**Films that contain niobium and their computed surface energy, density of states near the Fermi level and work function**

For 11 films that contain niobium, we calculated surface energy, density of states near the Fermi level and work function with PBE as implemented in GPAW, and the results are collected below.

```
crystal	crystal structure	film	surface energy (J/m²)	DOS within 0.2 eV of the Fermi level (states/eV per atom)	work function (eV)
Nb3VC2N2(11-20)	P-6m2	9.1 Å	1.66	0.6	3.45
Ta3NbC4(110)	P4/mmm	6.7 Å	1.54	0.4	3.46
ZrNbSiB(11-20)	R3m	5.1 Å	2.32	0.7	3.92
Nb3Al8(110)	C2/m	10.6 Å	1.84	0.6	4.20
HfNbAl6(010)	C2/m	5.8 Å	1.87	0.7	4.30
NbMnP(010)	Pnma	7.2 Å	2.46	0.9	4.31
TaNbAl6(010)	C2/m	9.6 Å	1.98	0.5	4.36
Ta3Nb(010)	Cmmm	4.7 Å	2.30	1.4	4.53
TiNbP2(100)	Imm2	9.9 Å	2.36	0.8	4.57
NbMn2Al(110)	Heusler	6.4 Å	2.26	0.9	4.63
NbPd2MoSi2(100)	Pmn2_1	3.7 Å	1.93	0.7	4.66
```

The density of states near the Fermi level runs from 0.4 states/eV per atom for Ta3NbC4(110) up to 1.4 states/eV per atom for Ta3Nb(010). As a rule, crystals with a higher density of states near the Fermi level here also have a higher surface energy, though not every pair follows it. Look at HfNbAl6(010) and TaNbAl6(010) to see that the rule is not strict: HfNbAl6(010) has a higher density of states near the Fermi level (0.7 states/eV per atom against 0.5 states/eV per atom), but a lower surface energy (1.87 J/m² against 1.98 J/m²).